### Calculated ionisation energy, electron affinity and band gap for films that contain zinc

CP2K 2026.2 was used with PBEsol for all entries. The table holds ionisation energy, electron affinity and band gap. It covers 11 films that contain zinc. A separate method was used for the structures. They were relaxed with r2SCAN first.

```
crystal,crystal structure,film,ionisation energy (eV),electron affinity (eV),band gap (eV)
ZnSi2SnO6(001),C2/c,5.1 Å,6.81,2.821,3.991
MgZnTe2(11-20),P3m1,4.4 Å,5.88,2.981,2.896
MgZn4S5(11-20),R3m,5.8 Å,6.16,3.510,2.647
Zn3SeS2(11-20),P3m1,5.8 Å,5.90,3.668,2.232
Zn4SeS3(11-20),P3m1,9.6 Å,5.93,3.708,2.224
MgZnO2(11-20),R3m,4.8 Å,5.57,3.599,1.973
MgZn2O3(010),Imm2,9.7 Å,6.26,4.595,1.663
Zn3TeSeS(100),Imm2,6.1 Å,5.23,3.791,1.439
ZnSe(10-10),P6_3mc,10.4 Å,5.62,4.228,1.393
ZnCd2Hg3Te3S3(010),Cm,6.5 Å,5.31,4.348,0.960
Zn2CdO3(110),I4/mmm,9.0 Å,5.01,4.822,0.189
```

The electron affinity and the band gap tend to move in opposite directions. A larger electron affinity usually comes with a smaller band gap. Not every pair fits. MgZn2O3(010) has the larger electron affinity, 4.595 eV compared with 4.228 eV for ZnSe(10-10). Its band gap, 1.663 eV, is larger than the 1.393 eV of ZnSe(10-10). Zn2CdO3(110) has the largest electron affinity in the table, at 4.822 eV. ZnSi2SnO6(001) has the smallest, at 2.821 eV.